# Computed minimum direct gaps of crystals that contain aluminium

This table collects calculated values of minimum direct gaps for 11 crystals that contain aluminium. The calculations used BLYP as implemented in SIESTA. The crystal structures had been relaxed beforehand with a different method, PBEsol. The mean atomic mass in the table comes from the chemical formula, not from the calculations.

```
crystal     structure  mean atomic mass (u)  minimum direct gap (eV)
AlB3P2N2          R3m                 18.67                    1.275
AlB4P4N           R3m                 20.81                    2.281
ScAlN2           R-3m                 24.99                    2.660
Sc3AlN4          C2/m                 27.23                    1.428
Al2GaInO6       P-6m2                 33.45                    2.176
YAlN2          P4/mmm                 35.98                    0.655
AlGaIn2O6       P-6m2                 42.23                    2.198
TaAlO4        P-42_1m                 45.32                    3.547
TaAlO4          P-4m2                 45.32                    3.023
AlGa3In2N6         Cm                 45.82                    0.864
CrAlWN3           R32                 50.81                    0.438
```

Of all crystals in the table, TaAlO4 (P-42_1m) has the largest minimum direct gap, at 3.547 eV. The smallest minimum direct gap belongs to CrAlWN3, at 0.438 eV. Sorting the crystals by mean atomic mass leaves their minimum direct gaps without a recognizable pattern. For the 4 crystals that contain oxygen, the mean minimum direct gap is 2.736 eV. It is 1.372 eV for all other crystals. Similar mean atomic masses need not mean similar minimum direct gaps. For TaAlO4 (P-4m2) and AlGa3In2N6 the mean atomic mass is 45.32 u and 45.82 u, while the minimum direct gap is 3.023 eV and 0.864 eV.